The table lists the elastic constant C33 and shear modulus of 9 crystals of three elements, calculated with r2SCAN+D3(BJ) in the unnamed plane-wave code.

| crystal | structure | C33 (GPa) | shear modulus (GPa) |
|---|---|---|---|
| GaInN2 | R-3m | 452.21 | 111.6 |
| Al2AsP | R3m | 169.69 | 48.4 |
| YTlO3 | R32 | 165.58 | 43.9 |
| La2ReO5 | P4/n | 163.75 | 59.0 |
| SrCa2F6 | I4/mmm | 161.69 | 40.7 |
| BeSnP2 | I-42d | 135.53 | 56.2 |
| Ba6GaN5 | P6_3/mcm | 109.16 | 14.2 |
| HfMoS4 | P-6m2 | 46.69 | 26.9 |
| YIO | P4/nmm | 29.92 | 23.7 |

Where the elastic constant C33 was higher, the shear modulus was usually higher too. An exception appeared between Al2AsP and La2ReO5. The elastic constant C33 was 169.69 GPa for Al2AsP and 163.75 GPa for La2ReO5, but the shear modulus was 48.4 GPa and 59.0 GPa, so the shear modulus of Al2AsP was lower. Likewise, YTlO3 showed the higher elastic constant C33 (165.58 GPa, compared with 135.53 GPa for BeSnP2), while its shear modulus was lower (43.9 GPa, compared with 56.2 GPa). The elastic constant C33 was highest for GaInN2, with 452.21 GPa, and lowest for YIO, with 29.92 GPa.